PBE calculations performed in CP2K 2026.2 provide the volume per atom and minimum direct gap of the 9 crystals that contain carbon collected here.

```
crystal,structure,volume per atom (Å³),minimum direct gap (eV)
CO2,P6_422,8.3,6.11
SnC3O8,C2,9.9,2.42
CO2,Fd-3m,10.8,3.96
Si5SnC6,Cm,11.3,1.66
Si2GeC3,P3m1,11.4,2.67
GeC,P6_3mc,12.3,3.30
SiSnCO6,P2,13.2,2.51
SiCO4,P-3m1,14.1,1.50
VInC2,R3m,14.2,1.19
```

Among these crystals, VInC2 has the largest volume per atom (14.2 Å³) and CO2 (P6_422) the smallest volume per atom (8.3 Å³). A larger minimum direct gap is, for most entries, accompanied by a smaller volume per atom. GeC and SnC3O8 run counter to this tendency. With 3.30 eV, GeC has a larger minimum direct gap than SnC3O8 with 2.42 eV, but a larger volume per atom: 12.3 Å³ compared with 9.9 Å³. The tendency is also not followed by SiSnCO6 relative to Si5SnC6. The minimum direct gap is larger for SiSnCO6 (2.51 eV) than for Si5SnC6 (1.66 eV), whereas the volume per atom is larger for SiSnCO6 (13.2 Å³) than for Si5SnC6 (11.3 Å³).